# Table of point defects in crystals that contain selenium: change in volume per atom and distance to the site's neighbours

The table lists the change in volume per atom and distance to the site's neighbours of 11 point defects in crystals that contain selenium. All values were calculated with rev-vdW-DF2 in VASP 6.6.1.

```
crystal      crystal structure                      defect  change in volume (%)  mean distance to neighbours (Å)
Mo2Te3Se                P2_1/m                    8.33% As                 -2.44                             2.55
Mo4Te7Se                  P3m1  As-doped, cell of 36 atoms                 -1.48                             2.54
PtSe2                CdI2 type  Fe-doped, cell of 27 atoms                 -1.46                             2.41
NbMo3Se8                 P-6m2   P-doped, cell of 36 atoms                 -0.91                             2.42
WMoSe4                   P-6m2   V-doped, cell of 24 atoms                 -0.68                             2.50
SnSb2Te2Se2                R3m  Bi-doped, cell of 28 atoms                 -0.52                             3.01
Mo2Se3S                   P3m1  Br-doped, cell of 24 atoms                  0.14                             2.65
MoSnSe4                  P-6m2  Bi-doped, cell of 24 atoms                  1.51                             2.85
Ga2SeS                   P-6m2                    12.5% Br                  1.56                             2.73
Sn2SeS3                   P3m1  Br-doped, cell of 24 atoms                  2.21                             2.89
W4Te7Se                   P3m1  Sb-doped, cell of 36 atoms                  2.80                             2.89
```

Of all entries, the distance to the site's neighbours of Bi-doped SnSb2Te2Se2 is largest (3.01 Å). That of Fe-doped PtSe2 is smallest (2.41 Å). When the crystals are compared, a larger change in volume per atom is usually matched by a larger distance to the site's neighbours. P-doped NbMo3Se8 is an exception. Its change in volume per atom is larger than that of Mo2Te3Se with 8.33% As (-0.91 % against -2.44 %). Yet its distance to the site's neighbours, 2.42 Å, is smaller than that of Mo2Te3Se with 8.33% As, 2.55 Å. The crystals that contain tin number 3. A mean distance to the site's neighbours of 2.92 Å is found for them, against 2.59 Å for the rest.